## Computed density of states near the Fermi level and mean nearest-neighbour distance for crystals of two elements

Collected here are the density of states near the Fermi level and mean nearest-neighbour distance of 8 crystals of two elements. None of the values is taken from experiment, since each was obtained in an HSE12 calculation with the unnamed code.

| crystal | DOS within 0.2 eV of the Fermi level (states/eV per atom) | mean nearest-neighbour distance (Å) |
|---|---|---|
| Zr3Sn (Pm-3n) | 1.044 | 2.896 |
| Mo3Sn (Pm-3n) | 0.439 | 2.604 |
| Re3Sn (Pm-3n) | 0.777 | 2.583 |
| V3Ge (Pm-3n) | 0.678 | 2.425 |
| NbN (WC type) | 0.024 | 2.214 |
| Pt2B (Pnnm) | 0.169 | 2.133 |
| MoN (P6_3/mmc) | 0.246 | 2.133 |
| Rh2B (Pnnm) | 0.425 | 2.091 |

Crystals with a higher density of states near the Fermi level tend to have a larger mean nearest-neighbour distance as well, although the trend is not strict. One pair that departs from this trend is Rh2B and NbN. Although the density of states near the Fermi level of Rh2B is higher (0.425 states/eV per atom compared with 0.024 states/eV per atom), its mean nearest-neighbour distance of 2.091 Å is smaller than the 2.214 Å found for NbN. Of all the crystals listed, Zr3Sn shows the largest mean nearest-neighbour distance (2.896 Å) and Rh2B the smallest (2.091 Å).